### A survey of crystals of space group Cmcm: computed Fermi velocity and density of states near the Fermi level

Gathered in the table are 11 crystals of space group Cmcm, together with their Fermi velocity and density of states near the Fermi level as calculated with FLEUR using PBEsol. All crystals were first relaxed at the r2SCAN level, and these structures were then used throughout. Only the mean atomic mass is independent of the calculations, being determined by the formula alone.

```
crystal  mean atomic mass (u)  mean Fermi velocity (×10⁵ m/s)  DOS within 0.2 eV of the Fermi level (states/eV per atom)
YbSi                   100.57                            0.86                                                      2.307
ZrCu                    77.39                            2.39                                                      0.972
LaPd                   122.66                            4.89                                                      0.767
LaAu                   167.94                            4.35                                                      0.748
VGa                     60.33                            2.66                                                      0.579
ScSi                    36.52                            4.15                                                      0.532
MoB                     53.38                            5.80                                                      0.455
CaSi                    34.08                            3.40                                                      0.452
WB                      97.33                            6.64                                                      0.402
MgSi                    26.20                            7.25                                                      0.371
NiB                     34.75                            4.70                                                      0.288
```

The Fermi velocity spans the range from 0.86 ×10⁵ m/s for YbSi to 7.25 ×10⁵ m/s for MgSi. In most of these crystals a higher Fermi velocity is matched by a lower density of states near the Fermi level, although this holds as a tendency rather than a rule. One pair that goes against it is LaPd and CaSi. Although LaPd has the higher Fermi velocity, 4.89 ×10⁵ m/s compared with 3.40 ×10⁵ m/s, its density of states near the Fermi level of 0.767 states/eV per atom is higher than the 0.452 states/eV per atom of CaSi.